Table of distance to the site's neighbours and change in volume per atom for point defects in crystals that contain arsenic

The table lists the distance to the site's neighbours and change in volume per atom of 9 point defects in crystals that contain arsenic, calculated with PBEsol in the unnamed code.

| crystal | crystal structure | defect | mean distance to neighbours (Å) | change in volume (%) |
|---|---|---|---|---|
| Mg2Si2AsP3 | C2 | Bi-doped, cell of 64 atoms | 2.704 | 0.93 |
| Al2AsP | P3m1 | C-doped, cell of 48 atoms | 2.024 | -2.25 |
| In3AsPN | P3m1 | Te-doped, cell of 54 atoms | 2.787 | 1.13 |
| AlIn4As2P3 | R3m | 11.1% C | 2.112 | -3.45 |
| BaCu4As2 | R-3m | Si-doped, cell of 28 atoms | 2.468 | -0.18 |
| Ga2InSbAs2 | Imm2 | Zn-doped, −1% biaxial strain in the (001) plane, cell of 30 atoms | 2.482 | -0.53 |
| Ga3In3SbAs5 | P3m1 | Te-doped, cell of 48 atoms | 2.790 | 1.70 |
| VCrAs2 | Pmc2_1 | 25% P | 2.495 | -3.18 |
| GaIn7Sb7As | Cm | Sn-doped, cell of 32 atoms | 2.776 | -0.05 |

At 2.790 Å, the distance to the site's neighbours of Te-doped Ga3In3SbAs5 is the largest in the table. That of C-doped Al2AsP, at 2.024 Å, is the smallest. The change in volume per atom and the distance to the site's neighbours mostly rise together across the table. One exception is Si-doped BaCu4As2. It has a larger change in volume per atom than VCrAs2 with 25% P, -0.18 % against -3.18 %, but a smaller distance to the site's neighbours, 2.468 Å against 2.495 Å. Averaged over the 3 crystals that contain gallium, the distance to the site's neighbours is 2.683 Å, against 2.432 Å for the rest.